This table contains 7 point defects in crystals that contain sulfur. Their maximum gap near the Fermi level, outward shift of the neighbours and maximum shift of a host atom were not taken from experiment but calculated with r2SCAN+D3(BJ)-ATM in the unnamed code.

| crystal | crystal structure | defect | max. gap near the Fermi level (eV) | mean outward shift of neighbours (Å) | max. shift of a host atom (Å) |
|---|---|---|---|---|---|
| GaInSeS | P3m1 | Se-on-S antisite (next to 3 In), cell of 32 atoms | 1.1 | 0.02 | 0.0 |
| Hf5Se9S | P3m1 | Se-on-S antisite, cell of 60 atoms | 0.8 | 0.04 | 0.0 |
| ZrTiS4 | P-3m1 | Zr-on-Ti antisite, cell of 24 atoms | 0.6 | 0.09 | 0.1 |
| In4SeS5 | C2 | S-on-Se antisite, cell of 40 atoms | 0.8 | −0.07 | 0.1 |
| WSeS | – | Se vacancy, sheet, cell of 35 atoms | 1.3 | −0.04 | 0.1 |
| Mo2SeS3 | P3m1 | Se-on-Mo antisite (next to 3 S and 3 Se), cell of 24 atoms | 0.3 | 0.09 | 0.2 |
| ZnS | P6_3mc | S vacancy (site 2 of 2), cell of 31 atoms | 1.9 | −0.18 | 0.6 |

Of all entries, the S vacancy in ZnS has the largest maximum gap near the Fermi level, at 1.9 eV, and the Se-on-Mo antisite in Mo2SeS3 the smallest, at 0.3 eV. Crystals with a larger maximum gap near the Fermi level tend to have a smaller outward shift of the neighbours. Against this tendency, the outward shift of the neighbours of the Se-on-S antisite in GaInSeS (0.02 Å) is larger than that of the S-on-Se antisite in In4SeS5 (−0.07 Å), even though the maximum gap near the Fermi level of the Se-on-S antisite in GaInSeS (1.1 eV) is larger than that of the S-on-Se antisite in In4SeS5 (0.8 eV).